This table lists the mean nearest-neighbour distance, basal-plane product of resistivity and mean free path and Drude plasma energy of 6 crystals that contain palladium, which I calculated with rev-vdW-DF2 in VASP. The column with the mean atomic mass comes from the formulas, not from the calculations.

| crystal | structure | mean nearest-neighbour distance (Å) | basal-plane product of resistivity and mean free path (×10⁻¹⁶ Ω m²) | mean atomic mass (u) | Drude plasma energy (eV) |
|---|---|---|---|---|---|
| PdTe2 | CdI2 type | 2.73 | 12.387 | 121 | 5.552 |
| PdSe2 | CdI2 type | 2.54 | 12.880 | 88 | 5.049 |
| PdS2 | CdI2 type | 2.41 | 19.777 | 57 | 3.416 |
| TiPdTe4 | P-3m1 | 2.74 | 25.051 | 111 | 2.582 |
| ZrPdTe4 | P-3m1 | 2.80 | 28.732 | 118 | 2.691 |
| HfPdTe4 | P-3m1 | 2.79 | 32.267 | 133 | 2.548 |

The basal-plane product of resistivity and mean free path is largest for HfPdTe4, at 32.267 ×10⁻¹⁶ Ω m², and smallest for PdTe2, at 12.387 ×10⁻¹⁶ Ω m². The Drude plasma energy and the basal-plane product of resistivity and mean free path tend to run against each other: where the Drude plasma energy is higher, the basal-plane product of resistivity and mean free path is mostly smaller. Against this tendency, the basal-plane product of resistivity and mean free path of ZrPdTe4 (28.732 ×10⁻¹⁶ Ω m²) is larger than that of TiPdTe4 (25.051 ×10⁻¹⁶ Ω m²), although ZrPdTe4 has a higher Drude plasma energy (2.691 eV against 2.582 eV). In the series TiPdTe4 25.051 ×10⁻¹⁶ Ω m², ZrPdTe4 28.732 ×10⁻¹⁶ Ω m², HfPdTe4 32.267 ×10⁻¹⁶ Ω m², only one element changes, moving down a group of the periodic table, and the basal-plane product of resistivity and mean free path rises at every step.